This table holds calculated formation energy, Debye temperature, maximum zone-centre phonon frequency without LO shift and Poisson's ratio of 8 crystals that contain indium. Method: SevenNet-0, program: SevenNet.

| crystal | formation energy (eV/atom) | elastic Debye temperature (K) | max. phonon at Γ, no LO shift (cm⁻¹) | Poisson's ratio |
|---|---|---|---|---|
| Al5InAs6 (Pmm2) | −0.4512 | 312 | 333 | 0.295 |
| GaIn2As2P (P3m1) | −0.2597 | 232 | 333 | 0.311 |
| In4SbAsP2 (P-42m) | −0.1637 | 193 | 271 | 0.338 |
| AlGa2InSb4 (Pmm2) | −0.1410 | 180 | 294 | 0.342 |
| InBN2 (P-4m2) | 0.0035 | 471 | 802 | 0.348 |
| AlIn5Sb6 (Cm) | −0.1243 | 159 | 270 | 0.353 |
| GaInCu2O4 (Imm2) | −1.2449 | 348 | 712 | 0.381 |
| Li7InO4 (C2/m) | −1.4294 | 286 | 787 | 0.390 |

Maximum zone-centre phonon frequency without LO shift ranges from 270 cm⁻¹ for AlIn5Sb6 to 802 cm⁻¹ for InBN2. A higher maximum zone-centre phonon frequency without LO shift is mostly found in crystals whose Debye temperature is higher. Al5InAs6 does not fit this trend. Its Debye temperature is higher than that of Li7InO4 (312 K against 286 K), yet its maximum zone-centre phonon frequency without LO shift is lower (333 cm⁻¹ against 787 cm⁻¹). Mean maximum zone-centre phonon frequency without LO shift: 278 cm⁻¹ for the 3 crystals that contain antimony, 593 cm⁻¹ for the rest.